The table lists the lattice parameter a and formation energy of 10 crystals of space group Pmmm that contain platinum, all calculated with PET-OMat-S in UPET.

| crystal | a (Å) | formation energy (eV/atom) |
|---|---|---|
| Cu5Pt | 2.6836 | −0.064 |
| NiPtRu2 | 2.6895 | 0.111 |
| NiCuAgPt | 2.7843 | 0.009 |
| LiCdAu2Pt4 | 2.8375 | −0.183 |
| Mn2FeNi12Pt | 3.5623 | −0.095 |
| AlCuAgPt | 3.6201 | −0.366 |
| Co2Ni3Pt3 | 3.6538 | −0.072 |
| MnCoNi3Pt3 | 3.6791 | −0.174 |
| MnNiPdPt | 3.6981 | −0.252 |
| MnFe2Ni2Pt3 | 3.7536 | −0.185 |

The formation energy ranges from −0.366 eV/atom for AlCuAgPt up to 0.111 eV/atom for NiPtRu2. Crystals with a higher formation energy tend to have a smaller lattice parameter a.

Co2Ni3Pt3 and LiCdAu2Pt4 provide a counterexample. The formation energy of Co2Ni3Pt3 is higher (−0.072 eV/atom against −0.183 eV/atom), but the lattice parameter a of Co2Ni3Pt3 is larger (3.6538 Å against 2.8375 Å). LiCdAu2Pt4 and MnFe2Ni2Pt3 have nearly the same formation energy, −0.183 eV/atom and −0.185 eV/atom, but clearly different lattice parameters a, 2.8375 Å and 3.7536 Å.